### Calculated density and volume per atom of crystals of space group Cmce

The table below lists the density and volume per atom of 11 crystals of space group Cmce, as calculated with PET-MAD-S 1.6 in UPET. It should be kept in mind that the mean atomic mass depends only on the formula and is not a computed result.

| crystal | density (g/cm³) | volume per atom (Å³) | mean atomic mass (u) |
|---|---|---|---|
| LaBi2 | 9.31 | 33.12 | 186 |
| RuGe2 | 8.54 | 15.97 | 82 |
| CoGe2 | 8.05 | 14.03 | 68 |
| Ba2Tl2CuO6 | 7.95 | 16.01 | 77 |
| In | 6.65 | 28.68 | 115 |
| Y2WO6 | 6.56 | 12.88 | 51 |
| Ba4Ti2PtO10 | 6.52 | 14.98 | 59 |
| Ga | 6.04 | 19.18 | 70 |
| LaSO | 5.34 | 19.39 | 62 |
| BaSiN2 | 5.27 | 15.23 | 48 |
| SrSiN2 | 4.34 | 13.74 | 36 |

On the whole, a larger volume per atom is accompanied by a higher mean atomic mass, though some exceptions occur. The trend does not hold for LaSO and RuGe2: although LaSO has the larger volume per atom of the two (19.39 Å³ against 15.97 Å³), its mean atomic mass of 62 u is lower than the 82 u of RuGe2. Likewise, the tendency is not followed by BaSiN2 and CoGe2. For BaSiN2, a volume per atom of 15.23 Å³ is found, against 14.03 Å³ for CoGe2, while the mean atomic mass of BaSiN2 (48 u) is lower than that of CoGe2 (68 u). At one end of the range lies LaBi2, whose volume per atom of 33.12 Å³ is the largest in the table. At the other end lies Y2WO6, with 12.88 Å³.